## Data brief on crystals that contain oxygen: bulk modulus, net spin moment per atom and band gap

For 8 crystals that contain oxygen, I give the bulk modulus, net spin moment per atom and band gap below. These are calculated values, obtained with PBEsol as implemented in the unnamed code.

| crystal | bulk modulus (GPa) | net moment per atom (μB) | band gap (eV) |
|---|---|---|---|
| GdGa3O6 (R3) | 174.5 | 0.70 | 2.7 |
| La2CoCuO6 (R-3) | 180.3 | 0.20 | 0.0 |
| CaIr2O6 (P-31m) | 103.2 | 0.22 | 0.0 |
| TiZnNi3SiO8 (R3m) | 202.8 | 0.43 | 0.8 |
| Ga2CuO4 (spinel) | 183.7 | 0.14 | 0.0 |
| NbVO4 (I4_1md) | 228.2 | 0.33 | 0.0 |
| Ni3SeO6 (R3) | 194.3 | 0.59 | 0.0 |
| Ba2TaRuO6 (P4/mmm) | 183.2 | 0.09 | 0.0 |

Across this table, knowing the bulk modulus says little about the net spin moment per atom. The bulk modulus is highest for NbVO4 and lowest for CaIr2O6, at 228.2 GPa and 103.2 GPa respectively.